# Single layers that contain sulfur: ionisation energy, effective hole mass and electron affinity

The numbers in this table are calculated, not measured: ionisation energy, effective hole mass and electron affinity for 6 single layers that contain sulfur, from PBE runs in CP2K. All geometries had been relaxed with r2SCAN+D3(BJ) before this step.

| crystal | ionisation energy (eV) | hole mass (mₑ) | electron affinity (eV) |
|---|---|---|---|
| HfSeS | 6.08 | 0.2 | 5.144 |
| Hf2TiS6 | 6.35 | 0.2 | 5.679 |
| WSeS | 5.36 | 0.4 | 3.642 |
| WMoSe2S2 | 5.50 | 0.5 | 3.873 |
| WMoS4 | 5.83 | 2.5 | 4.121 |
| W2MoS6 | 5.65 | 3.5 | 3.992 |

Ranking by electron affinity and ranking by ionisation energy agree all the way through. The ionisation energy runs from 5.36 eV for WSeS up to 6.35 eV for Hf2TiS6.